Calculated electron affinity and band gap of films that contain sodium

Here we look at 18 films that contain sodium. For each one, PBEsol calculations in GPAW 26.7.0 gave the electron affinity and band gap shown in the table. Before these calculations, the structures had been relaxed with a different method, PBE.

| crystal | crystal structure | film | electron affinity (eV) | band gap (eV) |
|---|---|---|---|---|
| NaCuO2(010) | C2/m | 8.3 Å | 3.660 | 0.513 |
| NaBiSeS(11-20) | R3m | 8.3 Å | 3.210 | 1.692 |
| Na3HF2(001) | C2/m | 19.0 Å | 0.707 | 3.869 |
| NaZnSb(100) | – | 9 Å, Zn at the surface | 3.342 | 0.199 |
| KNa2I3(001) | – | 11 Å, Na at the surface | 2.799 | 3.335 |
| Na2MgZnSb2(100) | – | 9 Å, Mg at the surface | 3.203 | 0.310 |
| NaLiC2(100) | Imm2 | 8.1 Å | 1.068 | 3.564 |
| NaS(11-20) | P6_3/mmc | 11.3 Å | 3.036 | 1.128 |
| Na2Se(110) | – | 10 Å, Na at the surface | 2.621 | 1.996 |
| NaNO2(010) | Imm2 | 13.7 Å | 4.337 | 1.910 |
| NaBiSe2(001) | Fd-3m | 15.1 Å | 3.614 | 1.307 |
| Na2Te(010) | Pnma | 9.6 Å | 2.595 | 1.645 |
| NaBiF4(11-20) | R-3m | 4.1 Å | 2.531 | 4.343 |
| Na4ZrCO6(100) | C2 | 14.0 Å | 1.450 | 2.958 |
| Na2HgO2(110) | I4/mmm | 9.8 Å | 3.052 | 1.810 |
| NaYF4(11-20) | R-3m | 7.9 Å | 1.558 | 6.149 |
| NaLiSe(110) | – | 10 Å, Li at the surface | 3.039 | 2.228 |
| Na2ZnSnSb2(100) | – | 9 Å, Sn at the surface | 3.515 | 0.240 |

NaNO2(010) has the largest electron affinity, 4.337 eV, and Na3HF2(001) the smallest, 0.707 eV. Where the electron affinity is larger, the band gap is usually smaller. One pair that goes against it is NaNO2(010) (electron affinity 4.337 eV, band gap 1.910 eV) and Na2MgZnSb2(100) (electron affinity 3.203 eV, band gap 0.310 eV). NaNO2(010) has the larger electron affinity, yet its band gap is larger. Mean electron affinity: 1.599 eV for the 3 crystals that contain fluorine, 2.969 eV for all others.